## Crystals that contain titanium: calculated net spin moment per atom and formation energy

Below are calculated values of the net spin moment per atom and formation energy for 12 crystals that contain titanium. The method is PBEsol, and the program is VASP. The mean atomic mass is not a result of the calculations. It follows from the formula.

```
crystal      structure  net moment per atom (μB)  mean atomic mass (u)  formation energy (eV/atom)
CaTiCuH6         F-43m                      0.12                    18                       −0.04
ZrTiV2O8            Cm                      0.17                    31                       −2.84
Ti2CrN3           C2/m                      0.21                    32                       −1.48
Ti3Nb2Cr3N8         Pm                      0.38                    37                       −1.24
TiTaV2O8            Cm                      0.25                    38                       −2.72
Ti2Si3Sn2C3       P3m1                      0.08                    45                        0.31
Ti4Al3CoCu8     P4/mmm                      0.22                    52                       −0.12
Li2TiAu         P4/mmm                      0.40                    65                        0.02
Hf2TiS6           Immm                      0.03                    66                       −1.17
Ti5NiPb2B         Amm2                      0.18                    80                       −0.21
TiTa2NbCo8         R3m                      0.09                    81                       −0.27
TiTa3Co8         P-4m2                      0.19                    89                       −0.28
```

The net spin moment per atom of Li2TiAu is 0.40 μB, the largest in the table. The net spin moment per atom of Hf2TiS6 is 0.03 μB, the smallest. Knowing the formation energy of a crystal here says little about its net spin moment per atom.